We calculated the ionisation energy and effective electron mass of 11 sheets that contain sulfur with PBE+D3(BJ), using GPAW 26.7.0. The results are shown in the table below.

```
crystal,form,ionisation energy (eV),electron mass (mₑ)
Sb4Te3S3,2 layers,4.913,0.124
As4Se3S3,single layer,5.274,0.147
WS2,single layer,5.689,0.317
SnS2,5 layers,6.592,0.382
PtS2,single layer,6.365,0.393
Hf2SnS6,2 layers,6.534,0.455
MoS2,single layer,5.925,0.482
Al2Cu2Bi2S3Cl8,2 layers,6.206,0.503
Al2SeS,2 layers,5.805,0.509
Cu2WS4,3 layers,5.696,0.759
PtSnSe2S2,3 layers,5.318,0.897
```

- The effective electron mass spans a range from 0.124 mₑ for Sb4Te3S3 up to 0.897 mₑ for PtSnSe2S2. These are the smallest and largest values in the table.
- In this table, the ionisation energy and the effective electron mass do not seem to be related in any clear way.
- For As4Se3S3 the ionisation energy is 5.274 eV, and for PtSnSe2S2 it is 5.318 eV, which is very close. The effective electron mass of the two is not close at all: 0.147 mₑ compared with 0.897 mₑ.